# Table of distance to the site's neighbours, substitution energy and change in volume per atom, point defects in crystals that contain germanium

For 9 point defects in crystals that contain germanium, distance to the site's neighbours, substitution energy and change in volume per atom were calculated with PBE+D3(BJ), using CP2K 2026.2. The results are tabulated below.

| crystal | crystal structure | defect | mean distance to neighbours (Å) | substitution energy (eV) | change in volume (%) |
|---|---|---|---|---|---|
| Ge3N4 | I-43d | O-doped, cell of 28 atoms | 1.953 | -0.47 | 2.1 |
| Ge | diamond | C-doped, cell of 32 atoms | 2.100 | 2.15 | -3.7 |
| Ge3C | P3m1 | Si-doped, cell of 32 atoms | 2.330 | -0.14 | -0.6 |
| SnGeSiC | R3m | Sb-doped, cell of 28 atoms | 2.334 | 1.42 | 0.9 |
| Si3Ge2C | I-4m2 | P-doped, cell of 30 atoms | 2.423 | -2.14 | 3.3 |
| SiGe | P3m1 | As-doped, cell of 36 atoms | 2.437 | 0.62 | 0.2 |
| Ge5Sn3 | P3m1 | Tl-doped, cell of 32 atoms | 2.666 | 0.88 | 0.2 |
| SiGeSn | P3m1 | In-doped, cell of 24 atoms | 2.708 | 0.66 | 1.6 |
| Ge3Sn | P3m1 | Sb-doped, cell of 36 atoms | 2.776 | 0.49 | 1.7 |

At the top of the substitution energy range is C-doped Ge with 2.15 eV. At the bottom is P-doped Si3Ge2C with -2.14 eV. The table shows change in volume per atom falling as substitution energy rises. Crystals with a higher substitution energy mostly have a smaller change in volume per atom. An exception: Sb-doped SnGeSiC has a higher substitution energy than Si-doped Ge3C (1.42 eV, -0.14 eV), while its change in volume per atom of 0.9 % is larger than the -0.6 % of Si-doped Ge3C.

Defects are neutral, and the pure elements serve as the source and sink for exchanged atoms.